### Density and volume per atom for crystals of three elements

Calculated values of density and volume per atom follow for 13 crystals of three elements. Method: PET-OMat-S. Program: UPET.

```
crystal    structure  density (g/cm³)  volume per atom (Å³)
Ti3Al3C5    P6_3/mmc            3.989                  10.8
Cd3Se2S        I-4m2            5.102                  28.6
TiAl4Ni15     P4/mmm            7.608                  11.3
ZrTiB4          Immm            5.307                   9.5
Ta2CN           Imm2           14.343                  11.2
Si2GeC3         P3m1            4.136                  11.0
Cu5AgSb2        Amm2            8.650                  16.1
ZnCd5S6         P3m1            4.512                  25.1
HfPbO3          I4/m            8.118                  17.7
NbVO4           C2/c            5.374                  10.7
GdInAu         P-62m           10.833                  24.0
ZnSnN2            Pm            6.286                  14.0
MgCrO4          Cmcm            3.064                  12.7
```

The volume per atom ranges from 9.5 Å³ for ZrTiB4 to 28.6 Å³ for Cd3Se2S. There is no clear relation between the volume per atom and the density in this table. Mean atomic mass in u, divided by volume per atom in Å³, then multiplied by 1.6605, gives the density in g/cm³. TiAl4Ni15 (11.3 Å³) and Ta2CN (11.2 Å³) are close in volume per atom, yet their density values, 7.608 g/cm³ and 14.343 g/cm³, differ clearly. Among the crystals, the 3 that contain titanium average 10.5 Å³ in volume per atom. The others average 17.1 Å³.